**Calculated band gaps for crystals of three elements**

The table below lists the band gaps of 13 crystals of three elements, which I calculated with revPBE+D3(BJ) in GPAW 26.7.0. The crystal structures were relaxed beforehand with PBE+D3(BJ). Unlike the calculated columns, the mean atomic mass needs nothing beyond the formula.

| crystal | mean atomic mass (u) | band gap (eV) |
|---|---|---|
| AgAuBr2 (P3m1) | 116.16 | 0.30 |
| BiSbSe3 (R3m) | 113.53 | 0.00 |
| BiSBr (Pnma) | 106.98 | 1.95 |
| CuAgI2 (P2_1/m) | 106.30 | 1.20 |
| Ca4BiI5 (I4/mmm) | 100.38 | 1.74 |
| SiPbAs2 (R3m) | 96.28 | 0.00 |
| Sb2I3Cl3 (P31m) | 91.32 | 2.24 |
| Sb4SeS5 (Cm) | 72.63 | 0.26 |
| Al3B5Sb8 (P3m1) | 69.32 | 0.00 |
| Ge2AsP (Cm) | 62.79 | 0.41 |
| ZnCd2Cl6 (C2/m) | 55.88 | 3.74 |
| ZnCdCl4 (C2/m) | 53.27 | 3.80 |
| AlB2As3 (P-6m2) | 45.56 | 0.00 |

Comparing mean atomic mass with band gap across these crystals gives no recognisable trend. The 3 crystals that contain chlorine have a mean band gap of 3.26 eV. For the others the mean is 0.59 eV.